The band gaps reported here for 10 crystals that contain boron are calculated values. I obtained them with HSEsol, as implemented in the unnamed plane-wave code, and list them in the table. Before these calculations, I had relaxed all structures with r2SCAN. The mean atomic mass follows from the formula and does not depend on the calculations.

```
crystal,structure,band gap (eV),mean atomic mass (u)
GaB5Sb6,Cm,0.705,71.2
Ga2BSbAs2,P3m1,1.413,70.3
GaB5As6,Cm,1.116,47.8
Al3BAsP3,Pmm2,1.486,32.4
AlInBN3,P3m1,2.221,32.4
YAlBN3,P3m1,2.684,28.1
AlGaBN3,P3m1,4.024,24.9
ScAlBN3,P3m1,3.715,20.8
Al2B4PN5,P3m1,0.000,16.5
MgB2,P6/mmm,0.000,15.3
```

The mean band gap is 2.529 eV among the 5 crystals that contain nitrogen and 0.944 eV among those that do not. Across this set, the mean atomic mass does not follow the band gap in any clear way.